### Antimony-doped crystals: maximum gap near the Fermi level and maximum atomic spin moment

The calculations cover 8 antimony-doped crystals. They were run with SCAN in VASP. The table collects the resulting maximum gap near the Fermi level and maximum atomic spin moment. These calculations use structures that were relaxed with r2SCAN.

```json
[
  {"crystal": "MnS", "crystal structure": "R-3m", "defect": "Sb-doped, cell of 28 atoms", "max. gap near the Fermi level (eV)": 1.1, "max. spin moment of an atom (μB)": 4.36},
  {"crystal": "HfTiPb2O6", "crystal structure": "I4mm", "defect": "Sb-doped, cell of 40 atoms", "max. gap near the Fermi level (eV)": 2.7, "max. spin moment of an atom (μB)": 0.53},
  {"crystal": "CsCdBr3", "crystal structure": "P6_3/mmc", "defect": "Sb-doped, cell of 30 atoms", "max. gap near the Fermi level (eV)": 2.9, "max. spin moment of an atom (μB)": 0.33},
  {"crystal": "SiGe3O8", "crystal structure": "R-3", "defect": "Sb-doped, cell of 24 atoms", "max. gap near the Fermi level (eV)": 1.2, "max. spin moment of an atom (μB)": 0.30},
  {"crystal": "HgS", "crystal structure": "P3_221", "defect": "Sb-doped, cell of 24 atoms", "max. gap near the Fermi level (eV)": 0.7, "max. spin moment of an atom (μB)": 0.26},
  {"crystal": "Mg2SiO4", "crystal structure": "Cmc2_1", "defect": "Sb-doped, cell of 42 atoms", "max. gap near the Fermi level (eV)": 2.3, "max. spin moment of an atom (μB)": 0.24},
  {"crystal": "SnSiO4", "crystal structure": "C222_1", "defect": "Sb-doped, cell of 24 atoms", "max. gap near the Fermi level (eV)": 1.5, "max. spin moment of an atom (μB)": 0.22},
  {"crystal": "ScTaSi2O8", "crystal structure": "I-4m2", "defect": "Sb-doped, cell of 36 atoms", "max. gap near the Fermi level (eV)": 2.8, "max. spin moment of an atom (μB)": 0.20}
]
```

The maximum gap near the Fermi level is largest for Sb-doped CsCdBr3 (2.9 eV). It is smallest for Sb-doped HgS (0.7 eV). Compare the maximum gap near the Fermi level with the maximum atomic spin moment. No clear pattern connects the two in this table.